The following table lists 11 crystals of two elements together with their density and volume per atom, values that were obtained from PBE calculations carried out in VASP. Measured volumes are, as a rule, slightly smaller than those from PBE, and measured densities accordingly slightly higher.

| crystal | structure | density (g/cm³) | volume per atom (Å³) |
|---|---|---|---|
| MgO | R-3m | 3.5 | 9.6 |
| KGe5 | I-4m2 | 3.5 | 31.8 |
| Os3Br | Cu3Au type | 17.5 | 15.4 |
| Nb3Ag | Fm-3m | 8.8 | 18.1 |
| Sm3F2 | P4/mmm | 5.7 | 28.4 |
| PbO | Pca2_1 | 7.9 | 23.5 |
| Cu3Pd | P4/mmm | 9.6 | 12.9 |
| TaAs | CsCl type | 12.7 | 16.7 |
| Mg8H | I-4m2 | 1.7 | 20.8 |
| LaSb | rock salt | 6.2 | 35.1 |
| BAs | WC type | 5.5 | 12.8 |

The largest volume per atom in the table is found for LaSb, namely 35.1 Å³, and the smallest for MgO, namely 9.6 Å³. For the crystals considered here, knowing the volume per atom says little about the density, as no consistent relation between them can be seen. Density is obtained by dividing the mean atomic mass by the volume per atom. When the mass is given in u and the volume in Å³, the quotient multiplied by 1.6605 yields the density in g/cm³.